Table of lattice parameter a and density for crystals with the Heusler structure

The following table gives the lattice parameter a and density for 6 crystals with the Heusler structure. The values are results of LDA+SOC calculations run in VASP 6.6.1. Unlike the other columns, the mean atomic mass is derived from the formula alone and not from the calculations.

```
crystal  a (Å)  mean atomic mass (u)  density (g/cm³)
Ta2IrW    6.34                   184           19.215
Ta2RuW    6.31                   162           17.100
Ta2WMo    6.37                   160           16.518
TiTa2W    6.39                   148           15.133
HfInCu2   6.25                   105           11.461
ScInCu2   6.24                    72            7.824
```

Among the entries, Ta2IrW has the highest density, at 19.215 g/cm³, and ScInCu2 has the lowest density, at 7.824 g/cm³. Each crystal occupies the same position in the ordering by density as in the ordering by mean atomic mass.